We calculate gap between filled and empty levels, distance to the site's neighbours, change in volume per atom and maximum atomic spin moment for 6 point defects in crystals that contain zinc with r2SCAN, running the unnamed code, and list the results below.

```
crystal,crystal structure,defect,gap between filled and empty levels (eV),mean distance to neighbours (Å),change in volume (%),max. spin moment of an atom (μB)
NaZnAs,P4/nmm,"Pb-doped, cell of 24 atoms",0.0,2.8434,6.92,0.01
ZnSe,wurtzite,"Pt-doped, cell of 36 atoms",0.4,2.5028,0.20,0.88
Cu2ZnSnS4,I-4,"Ta-doped, cell of 32 atoms",0.0,2.3499,-0.67,0.51
ZnS,zinc blende,12.5% Co,1.5,2.3037,-0.64,2.43
ZnSiO3,Imm2,"P-doped, cell of 50 atoms",1.1,2.2143,3.81,0.29
Ba3ZnN2O,P4/mmm,"Si-doped, cell of 28 atoms",0.0,2.1654,4.96,0.17
```

The table shows the maximum atomic spin moment mostly following the gap between filled and empty levels: larger gap between filled and empty levels, larger maximum atomic spin moment. Compare P-doped ZnSiO3 with Pt-doped ZnSe: the gap between filled and empty levels of P-doped ZnSiO3 is larger (1.1 eV against 0.4 eV), and still its maximum atomic spin moment is smaller, at 0.29 μB against 0.88 μB.